Here are 9 point defects in crystals that contain silicon with their distance to the site's neighbours and density of states near the Fermi level, all calculated with PBEsol in VASP.

| crystal | crystal structure | defect | mean distance to neighbours (Å) | DOS within 0.4 eV of the Fermi level (states/eV per atom) |
|---|---|---|---|---|
| CaNi4Si2Pb | P-6m2 | Fe-doped, cell of 32 atoms | 2.4009 | 0.63 |
| Ta5Si3 | P6_3/mcm | Mo-doped, cell of 32 atoms | 2.5964 | 0.62 |
| CaNi2Si | P6_3/mmc | Zn-doped, cell of 32 atoms | 2.4516 | 0.53 |
| NiSi | P2_13 | 25% Cu | 2.4465 | 0.43 |
| CoNi2PtSi4 | Pm | 6.25% Ga | 2.5032 | 0.30 |
| Li2Si | R-3m | Cd-doped, cell of 24 atoms | 2.8835 | 0.19 |
| WSi2 | I4/mmm | Nb-doped, cell of 27 atoms | 2.6261 | 0.17 |
| Si2GeC | Pmn2_1 | 25% P | 2.2849 | 0.12 |
| Si7Sn | P3m1 | Al-doped, cell of 32 atoms | 2.4112 | 0.08 |

- Of all the crystals here, Fe-doped CaNi4Si2Pb comes out with the highest density of states near the Fermi level (0.63 states/eV per atom), while Al-doped Si7Sn has the lowest (0.08 states/eV per atom).
- I see no clear relation between the distance to the site's neighbours and the density of states near the Fermi level in this table.
- Fe-doped CaNi4Si2Pb has a density of states near the Fermi level of 0.63 states/eV per atom and Al-doped Si7Sn one of 0.08 states/eV per atom, although their distance to the site's neighbours is almost the same (2.4009 Å and 2.4112 Å).